## Computed defect formation energy, maximum shift of a host atom and outward shift of the neighbours in lithium vacancies

The table below lists the defect formation energy, maximum shift of a host atom and outward shift of the neighbours of 11 lithium vacancies, which I calculated with PBE in VASP.

| crystal | crystal structure | defect | defect formation energy (eV) | max. shift of a host atom (Å) | mean outward shift of neighbours (Å) |
|---|---|---|---|---|---|
| Li3As | P6/mmm | Li vacancy (2-fold site), cell of 31 atoms | 1.2 | 0.0 | -0.044 |
| LiAlAg2 | Heusler | Li vacancy, cell of 31 atoms | 1.3 | 0.1 | -0.067 |
| LiPt | CsCl type | Li vacancy, cell of 31 atoms | 1.0 | 0.1 | -0.073 |
| LiMgVO4 | Cmcm | Li vacancy, cell of 27 atoms | 5.0 | 0.1 | 0.083 |
| Li2IrReO6 | R-3 | Li vacancy, cell of 39 atoms | 3.2 | 0.1 | 0.111 |
| Li6BrClO2 | P4/mmm | Li vacancy (10-fold site), cell of 29 atoms | 3.6 | 0.1 | 0.119 |
| Li2BrCl | R-3m | Li vacancy, cell of 27 atoms | 3.9 | 0.1 | 0.083 |
| Li2NbBiO6 | R3 | Li vacancy (3-fold site), cell of 39 atoms | 5.2 | 0.2 | 0.179 |
| Li2HgI4 | P-42m | Li vacancy, cell of 27 atoms | 3.3 | 0.3 | -0.179 |
| Li2NbMn3O8 | C2/m | Li vacancy, cell of 27 atoms | 3.0 | 0.3 | 0.051 |
| LiIO3 | P6_3 | Li vacancy, cell of 29 atoms | 4.9 | 0.5 | 0.149 |

Of all the crystals in the table, the Li vacancy in Li2NbBiO6 came out with the largest outward shift of the neighbours, 0.179 Å, while the Li vacancy in Li2HgI4 came out with the smallest outward shift of the neighbours, -0.179 Å. There was a general tendency for a larger outward shift of the neighbours to go with a higher defect formation energy. The Li vacancy in Li3As and the Li vacancy in Li2HgI4 did not fit this. The outward shift of the neighbours of the Li vacancy in Li3As was larger (-0.044 Å against -0.179 Å), but its defect formation energy was lower, 1.2 eV against 3.3 eV. The comparison of the Li vacancy in Li6BrClO2 with the Li vacancy in LiMgVO4 was one more case that did not follow the trend. The outward shift of the neighbours was larger for the Li vacancy in Li6BrClO2, at 0.119 Å compared with 0.083 Å for the Li vacancy in LiMgVO4, yet the defect formation energy of the Li vacancy in Li6BrClO2 was lower, at 3.6 eV compared with 5.0 eV. The 6 crystals that contain oxygen had a mean outward shift of the neighbours of 0.115 Å, against -0.056 Å for the rest.

The energies refer to neutral defects, with the pure elements as the source and sink of atoms.